The following table gives the formation energy and birefringence of 11 crystals of three elements, as calculated in the unnamed plane-wave code with r2SCAN+D3(BJ).

```json
[
  {"crystal": "CaSnO3", "structure": "R-3", "formation energy (eV/atom)": -2.55, "birefringence, extraordinary less ordinary index": -0.084},
  {"crystal": "LiTaO2", "structure": "P6_3/mmc", "formation energy (eV/atom)": -2.63, "birefringence, extraordinary less ordinary index": -1.151},
  {"crystal": "HfSiS4", "structure": "I4_1/amd", "formation energy (eV/atom)": -1.25, "birefringence, extraordinary less ordinary index": 0.232},
  {"crystal": "Na3Li5Se4", "structure": "P-43m", "formation energy (eV/atom)": -1.34, "birefringence, extraordinary less ordinary index": 0.000},
  {"crystal": "LiTaO3", "structure": "R-3", "formation energy (eV/atom)": -2.91, "birefringence, extraordinary less ordinary index": -0.323},
  {"crystal": "MgSnO3", "structure": "R-3", "formation energy (eV/atom)": -2.37, "birefringence, extraordinary less ordinary index": -0.088},
  {"crystal": "HfSiO4", "structure": "I4_1/amd", "formation energy (eV/atom)": -3.49, "birefringence, extraordinary less ordinary index": 0.051},
  {"crystal": "ZrGeO4", "structure": "I4_1/amd", "formation energy (eV/atom)": -2.82, "birefringence, extraordinary less ordinary index": 0.089},
  {"crystal": "AlSbO3", "structure": "R3m", "formation energy (eV/atom)": -2.28, "birefringence, extraordinary less ordinary index": -0.122},
  {"crystal": "HfZnF6", "structure": "R-3", "formation energy (eV/atom)": -3.50, "birefringence, extraordinary less ordinary index": 0.013},
  {"crystal": "HfZnO3", "structure": "R-3", "formation energy (eV/atom)": -2.85, "birefringence, extraordinary less ordinary index": -0.122}
]
```

In this table, the formation energy and the birefringence show no clear relation to each other. Of the crystals in the table, HfSiS4 has the highest birefringence, at 0.232, and LiTaO2 has the lowest, at -1.151.